Density and mean nearest-neighbour distance across crystals that contain zinc

Below are 11 crystals that contain zinc. The density and mean nearest-neighbour distance shown for them are PBEsol results from GPAW. One column is different. The mean atomic mass comes from the formula, not from the calculations.

| crystal | structure | density (g/cm³) | mean atomic mass (u) | mean nearest-neighbour distance (Å) |
|---|---|---|---|---|
| ZnPb3Se4 | Pm-3m | 7.96 | 125.4 | 2.97 |
| ZnInSb | P4/nmm | 7.02 | 100.7 | 2.92 |
| KZnAs | half-Heusler | 3.97 | 59.8 | 2.90 |
| Hf4ZnAl4Ga2Ag | P-1 | 9.35 | 94.5 | 2.74 |
| Zn4Ag2AuPt | Pmmm | 12.08 | 108.7 | 2.68 |
| SrZnCuGe2 | I-4m2 | 6.39 | 72.4 | 2.66 |
| MgZnSeS | P4/mmm | 4.64 | 50.2 | 2.60 |
| Zn2BeSe3 | Immm | 6.10 | 62.8 | 2.53 |
| ZnAl4Ni | I422 | 4.39 | 38.7 | 2.52 |
| ZnCo3NiCu3 | P-6m2 | 9.20 | 61.4 | 2.46 |
| Zn4SeO3 | P-43m | 5.78 | 48.6 | 2.06 |

In the table, Zn4Ag2AuPt has the highest density. That value is 12.08 g/cm³. At the other end sits KZnAs, with 3.97 g/cm³. Now compare the density with the mean atomic mass. Crystals whose density is higher mostly have a higher mean atomic mass too. This is a tendency, not a strict rule. Compare Hf4ZnAl4Ga2Ag with ZnPb3Se4. The density is 9.35 g/cm³ for Hf4ZnAl4Ga2Ag and 7.96 g/cm³ for ZnPb3Se4. The mean atomic mass is 94.5 u for Hf4ZnAl4Ga2Ag and 125.4 u for ZnPb3Se4. So here the trend breaks, since the mean atomic mass of Hf4ZnAl4Ga2Ag is lower. ZnPb3Se4 has the heavier atoms, yet it is less dense than Hf4ZnAl4Ga2Ag. The reason is that its atoms take up more room. Its volume per atom is 26.14 Å³, against 16.79 Å³ for Hf4ZnAl4Ga2Ag. Density is mean atomic mass over volume per atom. So the extra volume outweighs the extra mass. One more exception involves ZnCo3NiCu3 and ZnInSb. On density, ZnCo3NiCu3 is ahead with the higher value: 9.20 g/cm³ against 7.02 g/cm³. On mean atomic mass, though, ZnCo3NiCu3 comes out lower: 61.4 u against 100.7 u. Compare ZnInSb with ZnCo3NiCu3. The atoms of ZnInSb weigh more on average. But they have more room each: 23.80 Å³ versus 11.09 Å³. Since density is mass per atom over volume per atom, that volume wins out. So ZnInSb ends up less dense.